The following 7 crystals that contain vanadium were calculated with LDA in CP2K 2026.2, and the table reports their mean nearest-neighbour distance and effective hole mass.

```
crystal,mean nearest-neighbour distance (Å),hole mass (mₑ)
Y2VPO8 (I-4m2),1.7276,4.03
V2Zn2O7 (C2/m),1.7579,2.42
VInSi2O8 (I-4m2),1.6871,2.05
LaYV2O8 (I-4),1.8268,2.03
V2ZnO6 (C2/m),1.7365,1.13
BiVO4 (I4_1/amd),1.8173,0.74
VBiSe4 (P2_1/m),2.3416,0.56
```

The largest mean nearest-neighbour distance in the table belongs to VBiSe4 (2.3416 Å), and the smallest to VInSi2O8 (1.6871 Å). In general, the effective hole mass falls as the mean nearest-neighbour distance rises, though not in every case. A case that does not fit is the comparison of Y2VPO8 (mean nearest-neighbour distance 1.7276 Å, effective hole mass 4.03 mₑ) with VInSi2O8 (mean nearest-neighbour distance 1.6871 Å, effective hole mass 2.05 mₑ), where the larger mean nearest-neighbour distance is accompanied by a larger effective hole mass. For Y2VPO8 the mean nearest-neighbour distance is 1.7276 Å and the effective hole mass 4.03 mₑ. For V2ZnO6 the values are 1.7365 Å and 1.13 mₑ, so only the effective hole mass differs appreciably. Whether all of these crystals can actually be made is not shown by such calculations, and some are known only on paper.